## Data set: substitution energy and distance to the site's neighbours of point defects in crystals that contain phosphorus

What follows is a table of substitution energy and distance to the site's neighbours for 9 point defects in crystals that contain phosphorus, computed with MACE 0.3.16 at the MACE-MPA-0 level.

```
crystal   crystal structure                                                                defect  substitution energy (eV)  mean distance to neighbours (Å)
InP               rock salt                                            As-doped, cell of 54 atoms                      -0.1                           2.8323
In6As5P                P3m1                                            Se-doped, cell of 48 atoms                      -0.2                           2.7830
Li2GaPTe             P4/mmm                                            Se-doped, cell of 25 atoms                      -1.1                           2.6688
Al3InP4               P-4m2                                            Sn-doped, cell of 32 atoms                       0.5                           2.5504
Sc8P3I3                C2/m                                             S-doped, cell of 28 atoms                      -3.0                           2.5148
MgGeP2                I-42d                                            Ag-doped, cell of 40 atoms                       1.3                           2.5115
LaOs4P12               Im-3                                            As-doped, cell of 34 atoms                       0.5                           2.4250
NiSi3P4                Fmm2  As-doped, +0.75% biaxial strain in the (110) plane, cell of 32 atoms                       1.1                           2.4048
Ga2PN                  P3m1                                             O-doped, cell of 32 atoms                      -2.3                           2.1700
```

The distances to the site's neighbours do not follow the substitution energies in any clear way across this set. Splitting the table into the 3 crystals that contain indium and all others gives mean distances to the site's neighbours of 2.7219 Å and 2.4491 Å, respectively.

Only neutral defects are included, and their energies are stated for atoms exchanged with the pure elements.